Calculated values of electron–phonon coupling constants are reported here for 17 crystals of two elements. They were obtained with the unnamed code at the PBEsol level. We note that the mean atomic mass follows from the composition and was not computed.

```
crystal,structure,electron–phonon coupling λ,mean atomic mass (u)
Y3O,P6_322,0.638,70.7
TiPd2,Immm,0.254,86.9
AuRh,P4/nmm,0.352,149.9
VW3,Fm-3m,0.193,150.6
AuRh,P4/mmm,0.390,149.9
Ti2Si,P-62m,0.171,41.3
TiN,NiAs type,0.369,30.9
Ti3In,Pm-3n,0.586,64.6
TaNi3,P6_3/mmc,0.338,89.3
InAu2,I4/mmm,0.426,169.6
Ti3Au,Pm-3n,0.382,85.1
Mo2Si,P-62m,0.582,73.3
CuSn2,fluorite,0.463,100.3
Ti2N,rutile,0.317,36.6
AgAu,Pmma,0.160,152.4
Au2Sn,I4/mmm,0.541,170.9
Zr2Si,P-62m,0.322,70.2
```

No clear relation between the electron–phonon coupling constant and the mean atomic mass is apparent in this table. The electron–phonon coupling constant ranges from 0.160 for AgAu to 0.638 for Y3O.